The degree of spin polarisation near the Fermi level and maximum atomic spin moment of the 8 crystals that contain cobalt in the following table are calculated values, obtained with HISS as implemented in the unnamed code. The calculations start from structures that had already been relaxed with PBEsol. The mean atomic mass needs no calculation of the crystal and is obtained from the formula alone.

| crystal | structure | degree of spin polarisation (%) | max. spin moment of an atom (μB) | mean atomic mass (u) |
|---|---|---|---|---|
| Sc2AlCo | P4/mmm | 0.36 | 1.723 | 43.96 |
| Sc2GaCo | P4/mmm | 1.16 | 1.736 | 54.64 |
| CoNi8 | I4/mmm | 7.56 | 2.228 | 58.72 |
| MnCoGe | P6_3/mmc | 5.49 | 3.893 | 62.17 |
| Co3As | Pm-3n | 76.05 | 2.086 | 62.93 |
| CoCu8 | I4/mmm | 5.86 | 1.942 | 63.03 |
| Sc2InCo | P4/mmm | 13.12 | 1.731 | 65.92 |
| Co3Mo | P6_3/mmc | 12.80 | 1.923 | 68.19 |

- In general, a higher mean atomic mass goes along with a higher degree of spin polarisation near the Fermi level in this set.
- Co3Mo and Co3As go against this: Co3Mo has the higher mean atomic mass of the two (68.19 u against 62.93 u), yet its degree of spin polarisation near the Fermi level is lower (12.80 % against 76.05 %).
- The degree of spin polarisation near the Fermi level increases step by step along the series Sc2AlCo 0.36 %, Sc2GaCo 1.16 %, Sc2InCo 13.12 %.